Crystals that contain lead: band gap, formation energy and effective electron mass

Calculations with Quantum ESPRESSO 7.5 at the PBE level furnish the band gap, formation energy and effective electron mass of the 16 crystals that contain lead collected in the following table. It should be borne in mind that the mean atomic mass follows from the formula rather than from the calculations.

```
crystal      structure  band gap (eV)  mean atomic mass (u)  formation energy (eV/atom)  electron mass (mₑ)
SiGe3SnPbN8         Pm            0.6                 48.85                      0.1500               0.222
Sr2SnPbO6         I4/m            0.7                 59.71                     −1.8853               0.257
SiPbC2          P6_3mc            0.4                 64.83                      0.8511               0.298
Si3Pb2C5            C2            1.7                 55.87                      0.4847               0.316
MgPb2S3          P-3m1            0.3                 89.15                     −0.7931               0.323
LaTaPb2O6         C2/m            2.0                 83.03                     −2.3054               0.370
Cd3Sn2PbS6          Pm            0.5                 81.18                     −0.4785               0.432
MnHgPb2O4       P4/mmm            0.3                 91.74                     −1.0962               0.442
BaSrSnPbO6        P3m1            1.7                 64.69                     −1.7517               0.462
SrHgPbSe3          P-6            0.7                122.05                     −0.5347               0.483
ZnPb3Te3Se         R3m            0.6                143.59                     −0.3238               0.531
Pb2B2O5            P-1            2.7                 57.34                     −1.8960               0.676
Ca2PbBr6         P-3m1            3.1                 85.20                     −1.7107               0.728
Sc2SnPbO6           R3            2.3                 51.18                     −2.4052               0.810
Ba2Hf3PbO9      P4/mmm            3.4                 77.42                     −3.0886               0.895
MgMoPb2O6         I4/m            1.5                 63.06                     −1.8046               1.017
```

There is a general tendency for the formation energy to be lower in those crystals whose band gap is larger. The tendency does not hold for Si3Pb2C5 and MnHgPb2O4. Although the band gap of Si3Pb2C5 is larger (1.7 eV as against 0.3 eV), its formation energy of 0.4847 eV/atom is higher than the −1.0962 eV/atom of MnHgPb2O4.

Band gaps calculated with PBE are usually smaller than measured ones. Whether each of these crystals can be prepared is not something these calculations can establish, and a number of them exist only in theory.